Point defects in crystals that contain caesium: substitution energy and change in volume per atom

Below you will find 18 point defects in crystals that contain caesium, together with their substitution energy and change in volume per atom. These numbers were calculated using VASP and r2SCAN.

| crystal | crystal structure | defect | substitution energy (eV) | change in volume (%) |
|---|---|---|---|---|
| Cs4Au7Sn2 | R-3m | Al-doped, cell of 26 atoms | -0.05 | -1.839 |
| CsRbAgSbCl6 | F-43m | As-doped, cell of 40 atoms | 0.94 | -1.794 |
| Cs3TaO8 | I-42m | N-doped, cell of 24 atoms | 2.60 | 0.819 |
| CsCl | rock salt | K-doped, cell of 32 atoms | 0.18 | -1.663 |
| CsCd4As3 | P4/mmm | Sr-doped, cell of 32 atoms | 0.33 | -3.596 |
| CsOs2O6 | Fd-3m | Cl-doped, cell of 36 atoms | 0.89 | 2.364 |
| Cs2IF | P4/mbm | Se-doped, cell of 32 atoms | 2.23 | -0.993 |
| Cs2TeI6 | Fm-3m | Se-doped, cell of 36 atoms | 1.03 | -1.397 |
| CsO | Immm | Cl-doped, cell of 32 atoms | -0.39 | 6.437 |
| CsRbH2 | P4/mmm | Ba-doped, cell of 32 atoms | 0.86 | 0.836 |
| Cs2PtBr6 | Fm-3m | V-doped, cell of 36 atoms | -2.37 | -0.366 |
| CsRbSb2O6 | Fm-3m | Ba-doped, cell of 40 atoms | -5.06 | 1.349 |
| CsAl3 | I-4m2 | Cd-doped, cell of 24 atoms | 0.10 | 1.041 |
| CsF | rock salt | K-doped, cell of 32 atoms | 0.07 | -1.832 |
| Cs2AgBiBr6 | Fm-3m | I-doped, cell of 30 atoms | 0.52 | 1.363 |
| CsCdF3 | cubic perovskite | Mg-doped, cell of 35 atoms | -3.90 | -3.338 |
| Cs2NaLaCl6 | Fm-3m | K-doped, cell of 40 atoms | 0.24 | 3.680 |
| Cs2ZrI6 | Fm-3m | Ta-doped, cell of 36 atoms | 3.26 | -0.914 |

Of the crystals in the table, Cl-doped CsO has the largest change in volume per atom, at 6.437 %, and Sr-doped CsCd4As3 has the smallest, at -3.596 %. Knowing the substitution energy of a crystal in this table tells us little about its change in volume per atom. Among the crystals in the table, 4 contain oxygen. Their mean change in volume per atom is 2.742 %, whereas the mean for the others is -0.772 %. The defects are neutral, and their energies are for atoms exchanged with the pure elements.